**Calculated formation energy and minimum direct gap for crystals that contain tantalum**

Here I have collected formation energy and minimum direct gap for 11 crystals that contain tantalum. All values were calculated with LDA, using SIESTA 5.4.2.

| crystal | structure | formation energy (eV/atom) | minimum direct gap (eV) |
|---|---|---|---|
| Cs2RbTaS8 | I-42m | -1.064 | 0.99 |
| TaSn2BiO6 | Pmm2 | -1.964 | 1.47 |
| TaSbO5 | I4mm | -2.069 | 1.83 |
| TaIrO4 | P2_1/c | -2.293 | 0.73 |
| TaNO | P2_1/c | -2.520 | 2.02 |
| Li7TaO6 | R3 | -2.531 | 4.70 |
| ScTaSn2O6 | Pmm2 | -2.731 | 2.03 |
| Na2TaNbO6 | R3 | -3.065 | 2.59 |
| Ba3Ta2PbO9 | P-3m1 | -3.195 | 2.51 |
| YTaO4 | P2/c | -3.748 | 4.35 |
| Ba2YTaF12 | C222 | -4.105 | 4.69 |

Broadly, a higher formation energy comes with a smaller minimum direct gap in this table, although the pattern is not strict. The tendency does not hold for Li7TaO6 and Ba3Ta2PbO9. Although Li7TaO6 has the higher formation energy, -2.531 eV/atom compared with -3.195 eV/atom, its minimum direct gap of 4.70 eV is larger than the 2.51 eV of Ba3Ta2PbO9. The minimum direct gap is largest for Li7TaO6, with 4.70 eV, and smallest for TaIrO4, with 0.73 eV.